**Crystals of space group Pnma and their volume per atom and formation energy**

The table below lists the volume per atom and formation energy of 10 crystals of space group Pnma, calculated with PET-OMat-S+D3(BJ) in UPET.

```
crystal  volume per atom (Å³)  formation energy (eV/atom)
TaAgS3                 21.495                      -0.715
LaScSe3                25.044                      -1.924
GaSbSe3                26.695                      -0.370
BiSbSe3                26.826                      -0.327
BiSBr                  26.831                      -0.752
In2SeS                 27.965                      -0.543
SbSI                   28.880                      -0.546
BaCl2                  29.451                      -2.883
SbSeI                  30.738                      -0.480
KBaI3                  47.524                      -1.927
```

Of all entries, KBaI3 has the largest volume per atom (47.524 Å³) and TaAgS3 the smallest (21.495 Å³). Between formation energy and volume per atom, the table shows no evident trend. Taking only the 3 crystals that contain iodine, the mean volume per atom comes to 35.714 Å³. The remaining crystals give 26.330 Å³.